Calculated substitution energy, distance to the site's neighbours and change in volume per atom of point defects in crystals that contain tin

Listed below are 15 point defects in crystals that contain tin with their substitution energy, distance to the site's neighbours and change in volume per atom. The values were calculated in the unnamed code at the PBEsol level.

| crystal | crystal structure | defect | substitution energy (eV) | mean distance to neighbours (Å) | change in volume (%) |
|---|---|---|---|---|---|
| Sn3N4 | P31c | Ge-doped, cell of 28 atoms | -0.63 | 1.87 | -2.47 |
| SnPb4Se5 | R-3m | Li-doped, cell of 30 atoms | -0.57 | 2.91 | -2.24 |
| CdCuAgSnSe4 | I-4 | S-doped, cell of 40 atoms | -0.15 | 2.44 | -0.72 |
| ThCoSn | P-62m | Ga-doped, cell of 27 atoms | 0.00 | 3.00 | -1.16 |
| Si3Sn | Cm | B-doped, cell of 24 atoms | 0.06 | 2.20 | -3.58 |
| Nb3Sn | Pm-3n | Mo-doped, cell of 32 atoms | 0.08 | 3.03 | -0.46 |
| NaSn2 | C2/m | In-doped, cell of 24 atoms | 0.18 | 2.91 | -0.59 |
| Ge15Sn | P3m1 | Al-doped, cell of 48 atoms | 0.26 | 2.47 | 0.00 |
| Ir5Sn7 | I4mm | Ru-doped, cell of 36 atoms | 0.26 | 2.72 | -0.22 |
| Au5Sn | R32 | Mn-doped, cell of 24 atoms | 0.29 | 2.89 | -0.48 |
| Ge3Sn | P-3m1 | In-doped, cell of 32 atoms | 0.57 | 2.71 | 1.22 |
| Cu4SnP10 | R3m | Se-doped, cell of 30 atoms | 0.76 | 2.40 | 0.21 |
| Zn4SiSnO8 | I-4 | In-doped, cell of 28 atoms | 0.80 | 2.12 | 1.60 |
| ZnSnAs2 | I-42d | Au-doped, cell of 32 atoms | 0.89 | 2.50 | 0.53 |
| LiPd2Sn | Heusler | Au-doped, cell of 32 atoms | 0.99 | 2.76 | 1.17 |

Of the crystals in the table, In-doped Zn4SiSnO8 had the largest change in volume per atom, at 1.60 %, and B-doped Si3Sn the smallest, at -3.58 %. The substitution energy tended to follow the change in volume per atom. Crystals whose change in volume per atom was larger generally showed a higher substitution energy. Li-doped SnPb4Se5 and B-doped Si3Sn went against this. With a change in volume per atom of -2.24 %, Li-doped SnPb4Se5 exceeded B-doped Si3Sn, at -3.58 %, yet the substitution energy of Li-doped SnPb4Se5 was -0.57 eV and thus lower than the 0.06 eV of B-doped Si3Sn.

Defect energies were for neutral defects, with atoms exchanged with the pure elements.